A table of crystals of space group R3m with their minimum optical phonon frequency and minimum direct gap

Below are 20 crystals of space group R3m. Their minimum optical phonon frequency and minimum direct gap come from AM05 calculations carried out in SIESTA 5.4.2.

```
crystal     min. optical phonon at Γ (cm⁻¹)  minimum direct gap (eV)
KLaBrN                                71.37                    2.666
AlInO3                               177.90                    2.262
Mg2TeSe                               46.02                    1.825
MgZnO2                               106.64                    1.789
Ga2O3                                120.21                    1.757
Mg2Zn3Se5                             27.26                    1.649
CsS3Cl                              -114.37                    1.547
NaBiSeS                               88.59                    1.527
MgSiN2                               193.84                    1.449
Ga2CS                                 98.37                    1.410
MgPbSeS                               75.17                    1.206
CsSe3Cl                              -59.73                    0.979
CdPbSeS                               67.66                    0.929
Ga2AsP                                71.40                    0.918
ZnSiN2                               158.51                    0.782
GaInP2                                64.27                    0.692
Si3Sn                                 75.28                    0.339
HgZnTe2                               33.65                    0.334
CdSnPb2Se4                            43.87                    0.316
Si6GeSn                               81.27                    0.230
```

The minimum optical phonon frequency and the minimum direct gap vary here without a clear connection. The 3 crystals that contain tin have a mean minimum direct gap of 0.295 eV, the others one of 1.395 eV. The phonon table lists imaginary frequencies as negative values. Where such values appear, the structure cannot be stable in the form used for the calculation.